Calculated values: density, volume per atom and band gap of crystals that contain zinc

In the following table, 11 crystals that contain zinc are compared by their density, volume per atom and band gap, as calculated with PBEsol in GPAW 26.7.0. The chemical formula fixes the mean atomic mass, so this quantity requires no calculation.

```json
[
  {"crystal": "LiZn", "structure": "Cmmm", "density (g/cm³)": 4.15, "volume per atom (Å³)": 14.485, "mean atomic mass (u)": 36.16, "band gap (eV)": 0.000},
  {"crystal": "Sc2ZnSiO6", "structure": "P-6m2", "density (g/cm³)": 4.27, "volume per atom (Å³)": 10.876, "mean atomic mass (u)": 27.94, "band gap (eV)": 0.621},
  {"crystal": "MgZnSn", "structure": "half-Heusler", "density (g/cm³)": 5.41, "volume per atom (Å³)": 21.330, "mean atomic mass (u)": 69.46, "band gap (eV)": 0.000},
  {"crystal": "Zn2CdSe3", "structure": "P3m1", "density (g/cm³)": 5.49, "volume per atom (Å³)": 24.184, "mean atomic mass (u)": 80.01, "band gap (eV)": 0.743},
  {"crystal": "ZnCdSe2", "structure": "Pmc2_1", "density (g/cm³)": 5.57, "volume per atom (Å³)": 25.043, "mean atomic mass (u)": 83.93, "band gap (eV)": 0.789},
  {"crystal": "ZnCd3Te4", "structure": "P-4m2", "density (g/cm³)": 5.87, "volume per atom (Å³)": 32.261, "mean atomic mass (u)": 114.13, "band gap (eV)": 0.750},
  {"crystal": "ZnGeN2", "structure": "P3m1", "density (g/cm³)": 5.97, "volume per atom (Å³)": 11.550, "mean atomic mass (u)": 41.51, "band gap (eV)": 0.000},
  {"crystal": "Li2ZnGaAg4", "structure": "P4/mmm", "density (g/cm³)": 8.00, "volume per atom (Å³)": 15.067, "mean atomic mass (u)": 72.56, "band gap (eV)": 0.000},
  {"crystal": "TiZnCdPd", "structure": "Pmm2", "density (g/cm³)": 8.66, "volume per atom (Å³)": 15.927, "mean atomic mass (u)": 83.02, "band gap (eV)": 0.000},
  {"crystal": "Zn2AgPd", "structure": "P2/m", "density (g/cm³)": 9.75, "volume per atom (Å³)": 14.690, "mean atomic mass (u)": 86.26, "band gap (eV)": 0.000},
  {"crystal": "HfTaZnPt", "structure": "P4mm", "density (g/cm³)": 15.32, "volume per atom (Å³)": 16.803, "mean atomic mass (u)": 154.97, "band gap (eV)": 0.000}
]
```

In most cases, a crystal with a larger volume per atom than another also has the higher mean atomic mass of the two. Against this tendency, the mean atomic mass of MgZnSn is lower than that of Zn2AgPd, 69.46 u as opposed to 86.26 u, even though MgZnSn has the larger volume per atom of the two (21.330 Å³ as opposed to 14.690 Å³). Among these crystals, ZnCd3Te4 shows the largest volume per atom (32.261 Å³), while Sc2ZnSiO6 shows the smallest (10.876 Å³). For the 4 crystals that contain cadmium, the mean volume per atom comes to 24.354 Å³, whereas the other crystals average 14.972 Å³.

Measured band gaps are usually larger than those obtained with PBEsol.